Elastic constant C44, shear modulus and elastic constant C13 of crystals of four elements

This table covers 14 crystals of four elements. For each, the elastic constant C44, shear modulus and elastic constant C13 were computed with SevenNet-l3i5. SevenNet was used.

| crystal | structure | C44 (GPa) | shear modulus (GPa) | C13 (GPa) |
|---|---|---|---|---|
| Mg3Cd3SeS5 | P3m1 | 14 | 16 | 36.48 |
| Ga3SbAsP | P3m1 | 26 | 28 | 36.36 |
| Hf2TiC2N | P-3m1 | 158 | 149 | 138.13 |
| Al2GaInS6 | R3 | 22 | 30 | 52.87 |
| Ba2RuPbO6 | P4/mmm | 57 | 65 | 52.56 |
| MnFeCo3Ni3 | P-4m2 | 135 | 87 | 164.12 |
| AlGaSbAs | P3m1 | 21 | 25 | 32.25 |
| Mn2GaNiN | P4/mmm | 33 | 63 | 11.11 |
| TaMoAsC | P3m1 | 76 | 76 | 136.99 |
| Sr3HfNb2O9 | P-3m1 | 91 | 69 | 135.11 |
| MgPbSeS | P4/mmm | 22 | 30 | 24.43 |
| Cd5Te2SeS2 | R3m | 12 | 14 | 27.72 |
| KGdRu2O6 | P4/mmm | 52 | 59 | 138.57 |
| In3AuP2Te2 | P-4m2 | 13 | 15 | 37.86 |

At the top of the range in elastic constant C13 stands MnFeCo3Ni3, with 164.12 GPa. At the bottom stands Mn2GaNiN, with 11.11 GPa. In most cases, a higher elastic constant C44 goes with a higher elastic constant C13. Exceptions may occur. Against this tendency, the elastic constant C13 of Mn2GaNiN (11.11 GPa) is lower than that of In3AuP2Te2 (37.86 GPa), although Mn2GaNiN has a higher elastic constant C44 (33 GPa against 13 GPa). If only the 4 crystals that contain gallium are taken, the mean elastic constant C13 is 33.15 GPa. For the others, the mean is 89.20 GPa.